# Results for crystals of space group R3m: formation energies

We calculate the formation energies of 14 crystals of space group R3m with PBEsol in GPAW, and the table below gives the results. The column of mean atomic masses needs no calculation, since the formula fixes it.

<table>
<tr><th>crystal</th><th>mean atomic mass (u)</th><th>formation energy (eV/atom)</th></tr>
<tr><td>Ti3GeO8</td><td>28.7</td><td>−2.6369</td></tr>
<tr><td>ScAgO2</td><td>46.2</td><td>−2.2081</td></tr>
<tr><td>BaMgSO</td><td>52.4</td><td>−1.9254</td></tr>
<tr><td>MgCo4O8</td><td>29.8</td><td>−1.1987</td></tr>
<tr><td>AlCuS2</td><td>38.7</td><td>−0.7345</td></tr>
<tr><td>Cd8TeSe4S3</td><td>89.9</td><td>−0.5526</td></tr>
<tr><td>AlCuSe2</td><td>62.1</td><td>−0.5166</td></tr>
<tr><td>SnPbSeS</td><td>109.2</td><td>−0.4923</td></tr>
<tr><td>Al8Sb3AsP4</td><td>48.7</td><td>−0.3195</td></tr>
<tr><td>CuGeTeS</td><td>74.0</td><td>−0.1100</td></tr>
<tr><td>AlFe4Pd2Bi</td><td>84.0</td><td>0.0085</td></tr>
<tr><td>CdSnBiP</td><td>117.8</td><td>0.0194</td></tr>
<tr><td>K2Ga3In3</td><td>79.0</td><td>0.0798</td></tr>
<tr><td>RuSnAs2</td><td>92.4</td><td>0.1689</td></tr>
</table>

Ti3GeO8 gives the lowest formation energy we find in this table, −2.6369 eV/atom, while RuSnAs2 gives the highest formation energy, 0.1689 eV/atom. The formation energy tends to rise with the mean atomic mass: where the mean atomic mass is higher, the formation energy is mostly higher too. The tendency does not hold for SnPbSeS and K2Ga3In3. Although SnPbSeS has the higher mean atomic mass of the two, 109.2 u against 79.0 u, its formation energy of −0.4923 eV/atom is lower than the 0.0798 eV/atom of K2Ga3In3. For the remaining crystals the mean formation energy is −0.2449 eV/atom, while for the 4 that contain oxygen it is −1.9923 eV/atom.